# Crystals of space group I-42d: calculated mean nearest-neighbour distance and shear modulus

This table collects calculated mean nearest-neighbour distance and shear modulus for 12 crystals of space group I-42d, obtained with MACE-MPA-0 in MACE.

| crystal | mean nearest-neighbour distance (Å) | shear modulus (GPa) |
|---|---|---|
| BeGeN2 | 1.8093 | 143.95 |
| B2SeC | 1.7947 | 124.71 |
| BePbN2 | 1.8985 | 70.43 |
| TiCdN2 | 2.0222 | 47.07 |
| Si2GeC | 2.0528 | 38.83 |
| SiO2 | 1.6251 | 30.12 |
| Ga2SiS | 2.4026 | 27.23 |
| MgSiAs2 | 2.4483 | 25.21 |
| MgGeAs2 | 2.5166 | 19.97 |
| MgSnAs2 | 2.6412 | 16.21 |
| ScAgS2 | 2.4921 | 7.70 |
| ZnCl2 | 2.3060 | 4.68 |

The largest mean nearest-neighbour distance in the table belongs to MgSnAs2, at 2.6412 Å, and the smallest to SiO2, at 1.6251 Å. Most crystals with a larger mean nearest-neighbour distance show a lower shear modulus. An exception appears when BePbN2 is compared with SiO2. With a mean nearest-neighbour distance of 1.8985 Å against 1.6251 Å, BePbN2 has the larger mean nearest-neighbour distance, while its shear modulus (70.43 GPa) is higher than that of SiO2 (30.12 GPa).